### Density of states near the Fermi level, density and formation energy of selected crystals of space group P4/mbm

The table lists the density of states near the Fermi level, density and formation energy of 10 crystals of space group P4/mbm, calculated at the PBE level with VASP. Unlike the other columns, the mean atomic mass is determined by the formula alone and not by the calculations.

| crystal | mean atomic mass (u) | DOS within 0.2 eV of the Fermi level (states/eV per atom) | density (g/cm³) | formation energy (eV/atom) |
|---|---|---|---|---|
| La2InCu2 | 104 | 0.776 | 7.013 | −0.3503 |
| GdB2C2 | 41 | 0.225 | 6.387 | −0.4991 |
| Sc2Ag2Sn | 85 | 0.534 | 6.699 | −0.3606 |
| Zr2InNi2 | 83 | 0.664 | 7.899 | −0.5222 |
| Zr2InAu2 | 138 | 0.630 | 10.958 | −0.5029 |
| Ta3Ga2 | 136 | 0.327 | 13.525 | −0.2716 |
| LaB2C2 | 37 | 0.196 | 5.274 | −0.4966 |
| La2InNi2 | 102 | 0.701 | 7.419 | −0.4604 |
| Gd2AgGe2 | 114 | 0.505 | 8.370 | −0.7051 |
| Hf2AlNi2 | 100 | 0.665 | 10.350 | −0.5829 |

For the crystals listed, the formation energy shows no evident dependence on the density. The highest formation energy in the table, −0.2716 eV/atom, belongs to Ta3Ga2, and the lowest, −0.7051 eV/atom, to Gd2AgGe2.